**Films with (10-10) faces: calculated surface energy and density of states near the Fermi level**

Using PBEsol within VASP, we calculated the surface energy and density of states near the Fermi level of 18 films with (10-10) faces. The results are collected in the table.

| crystal | crystal structure | film | surface energy (J/m²) | DOS within 0.2 eV of the Fermi level (states/eV per atom) |
|---|---|---|---|---|
| CaGe2(10-10) | P6_3mc | 13.8 Å | 1.0 | 0.197 |
| Al3Pt2(10-10) | P-3m1 | 10.9 Å | 2.1 | 0.286 |
| Si2C(10-10) | P-3m1 | 5.5 Å | 1.5 | 0.320 |
| ReB2(10-10) | P6_3/mmc | 5.0 Å | 3.4 | 0.356 |
| WN(10-10) | NiAs type | 4.9 Å | 1.4 | 0.415 |
| NbN(10-10) | NiAs type | 12.8 Å | 2.6 | 0.443 |
| TaNbC2(10-10) | R-3m | 3.6 Å | 3.1 | 0.485 |
| CuAu5Sn6(10-10) | P-3m1 | 11.2 Å | 0.8 | 0.498 |
| Mg2Pb(10-10) | CdI2 type | 8.8 Å | 0.6 | 0.502 |
| HfTaC2(10-10) | R-3m | 4.6 Å | 4.3 | 0.566 |
| Zr2InC(10-10) | P6_3/mmc | 8.7 Å | 2.3 | 0.691 |
| FePd(10-10) | R-3m | 4.6 Å | 1.9 | 0.778 |
| SrCaMg4(10-10) | P6_3mc | 16.5 Å | 0.6 | 0.796 |
| CuPt(10-10) | R-3m | 5.4 Å | 2.1 | 0.810 |
| TiCoGe(10-10) | P-62m | 21.1 Å | 2.7 | 0.845 |
| IrMo(10-10) | R-3m | 5.5 Å | 3.0 | 1.119 |
| ZrTi2(10-10) | P6/mmm | 16.1 Å | 2.2 | 1.358 |
| NiPt(10-10) | R-3m | 4.6 Å | 2.3 | 1.796 |

Although SrCaMg4(10-10) and CuPt(10-10) have nearly the same density of states near the Fermi level (0.796 states/eV per atom and 0.810 states/eV per atom), their surface energy differs clearly, at 0.6 J/m² and 2.1 J/m². Within this table, no clear relation between the density of states near the Fermi level and the surface energy is apparent. The mean surface energy is 2.8 J/m² for the 4 crystals that contain carbon and 1.9 J/m² for all others.